Results for point defects in crystals that contain nitrogen: maximum atomic spin moment and maximum gap near the Fermi level

This table records the maximum atomic spin moment and maximum gap near the Fermi level obtained for 12 point defects in crystals that contain nitrogen. All values were calculated with PBE in CP2K.

```
crystal     crystal structure                                                                defect  max. spin moment of an atom (μB)  max. gap near the Fermi level (eV)
GaN                  wurtzite  Mn-doped, +4.5% biaxial strain in the (0001) plane, cell of 36 atoms                              3.88                                0.47
SiGe5N8                    Pm                                             C-doped, cell of 28 atoms                              0.91                                1.17
Al2Ga3InN6                 Cm                            Al vacancy (site 1 of 2), cell of 35 atoms                              0.75                                0.87
Li4IN                    R-3m                                                                25% Ni                              0.74                                0.72
Ca2HN                   P-3m1                                             C-doped, cell of 36 atoms                              0.72                                0.41
GaAlN2                  P-4m2                                            Ge-doped, cell of 32 atoms                              0.55                                0.86
Si2GeN4                    Cc                             N vacancy (site 3 of 4), cell of 27 atoms                              0.54                                1.16
AlN                  wurtzite  Pb-doped, −1.5% biaxial strain in the (0001) plane, cell of 36 atoms                              0.30                                2.16
Si2N2O                 Cmc2_1                                                              12.5% Bi                              0.28                                3.19
Si3N4                    P31c                             N vacancy (site 2 of 4), cell of 27 atoms                              0.27                                2.33
ScAl2Ga3N6               P31m                                                              11.1% Pb                              0.26                                1.47
Si5GeN8                   I-4                                            Bi-doped, cell of 56 atoms                              0.18                                1.82
```

As a tendency, the maximum atomic spin moment was smaller for crystals with a larger maximum gap near the Fermi level. Against this tendency, the maximum atomic spin moment of C-doped SiGe5N8 (0.91 μB) was larger than that of C-doped Ca2HN (0.72 μB), even though its maximum gap near the Fermi level was larger (1.17 eV against 0.41 eV).